# Volume per atom and net spin moment per atom computed for crystals of four elements

The table below lists the volume per atom and net spin moment per atom of 11 crystals of four elements, calculated with PBEsol in the unnamed code. The mean atomic mass column is derived from the formula of each crystal, not calculated.

| crystal | mean atomic mass (u) | volume per atom (Å³) | net moment per atom (μB) |
|---|---|---|---|
| RbKCuBr4 (I-4m2) | 72.5 | 36.513 | 0.14 |
| LiDy4Cd2Fe (R-3m) | 117.2 | 23.504 | 2.56 |
| ErBi2ClO4 (P4/mmm) | 85.6 | 16.220 | 0.38 |
| TiMnCo4Sn2 (P4/nmm) | 72.0 | 13.220 | 0.88 |
| Mg3MnZn2O6 (P3m1) | 29.6 | 12.062 | 0.41 |
| Ba2SrFe3O9 (P-3m1) | 44.9 | 11.443 | 0.70 |
| In2Co3Ni3C2 (P-4m2) | 60.7 | 10.998 | 0.03 |
| Ca2LiRuO6 (I4/m) | 28.4 | 10.834 | 0.07 |
| TiVMo2O8 (P-1) | 34.9 | 10.465 | 0.05 |
| Nb2Cr3Mo3N8 (Pm) | 46.4 | 9.533 | 0.40 |
| MgMnMo2N4 (P-3m1) | 40.9 | 9.358 | 0.24 |

A larger volume per atom mostly goes with a higher mean atomic mass in this table. The trend does not hold for every pair. Mg3MnZn2O6 has the larger volume per atom (12.062 Å³ against 9.533 Å³), yet its mean atomic mass is lower than that of Nb2Cr3Mo3N8 (29.6 u against 46.4 u). Of all entries, RbKCuBr4 has the largest volume per atom (36.513 Å³) and MgMnMo2N4 the smallest (9.358 Å³).

Calculations of this type do not establish that all of these crystals can be made, and some have never been more than a model.